Computed longitudinal speed of sound, formation energy, transverse speed of sound and Poisson's ratio for crystals that contain platinum

The following table gives calculated values of longitudinal speed of sound, formation energy, transverse speed of sound and Poisson's ratio for 10 crystals that contain platinum. The calculations were carried out in MACE at the MACE-MPA-0 level.

| crystal | structure | longitudinal speed of sound (km/s) | formation energy (eV/atom) | transverse speed of sound (km/s) | Poisson's ratio |
|---|---|---|---|---|---|
| Co7PtSiGe7 | Cm | 5.298 | −0.30 | 2.823 | 0.302 |
| Co4NiPt2 | C2/m | 5.175 | −0.01 | 2.698 | 0.313 |
| Fe3Co4Pt5 | Pmmm | 4.928 | −0.16 | 2.627 | 0.301 |
| Pt3Ru2 | R-3m | 4.884 | −0.02 | 2.422 | 0.337 |
| CaMgPt3O8 | R3m | 4.691 | −1.42 | 2.241 | 0.352 |
| Ni3PtRu3Ge4 | P3m1 | 4.971 | −0.16 | 2.061 | 0.396 |
| NiPd3Pt2Ge3 | Pm | 4.200 | −0.46 | 1.770 | 0.392 |
| CoPt5Si2Ge | Pm | 4.086 | −0.51 | 1.720 | 0.392 |
| CsPt2S3 | R-3m | 2.980 | −0.71 | 1.593 | 0.300 |
| Ga2Pt | antifluorite | 3.302 | −0.60 | 1.274 | 0.412 |

At the upper end of the formation energy values stands Co4NiPt2 with −0.01 eV/atom, and at the lower end stands CaMgPt3O8 with −1.42 eV/atom. The formation energy and the longitudinal speed of sound broadly rise together: crystals whose formation energy is higher usually also have a higher longitudinal speed of sound. An exception to the trend appears when Pt3Ru2 is compared with Co7PtSiGe7. The formation energy of Pt3Ru2, −0.02 eV/atom, is higher than that of Co7PtSiGe7, −0.30 eV/atom, and still its longitudinal speed of sound is lower, 4.884 km/s against 5.298 km/s.